# Crystals of space group R3m: calculated minimum direct gaps

The following table summarises minimum direct gaps for 10 crystals of space group R3m. The values were computed in GPAW at the HSE06@PBE level. Structures relaxed previously with r2SCAN were used for these calculations. The column of mean atomic mass is derived from the chemical formula alone.

| crystal | mean atomic mass (u) | minimum direct gap (eV) |
|---|---|---|
| Na4ZnAsP | 37.61 | 1.48 |
| KSiAsO | 39.53 | 1.41 |
| Al2AsP | 39.96 | 3.01 |
| K4ZnAsP | 46.81 | 1.53 |
| Ba3AsPO8 | 49.68 | 6.62 |
| LuGaO3 | 58.54 | 2.87 |
| Rb4ZnAsP | 73.31 | 1.42 |
| MgZnTe2 | 86.22 | 2.13 |
| Cs4ZnAsP | 100.42 | 1.70 |
| Au3AsS3 | 108.86 | 1.70 |

At the ends of the range of the minimum direct gap stand Ba3AsPO8 (6.62 eV) and KSiAsO (1.41 eV). No consistent tendency linking the minimum direct gap to the mean atomic mass is observed in the table. The series Na4ZnAsP 1.48 eV, K4ZnAsP 1.53 eV, Rb4ZnAsP 1.42 eV, Cs4ZnAsP 1.70 eV, in which one element is exchanged down its group, shows the minimum direct gap rising at some steps and falling at others.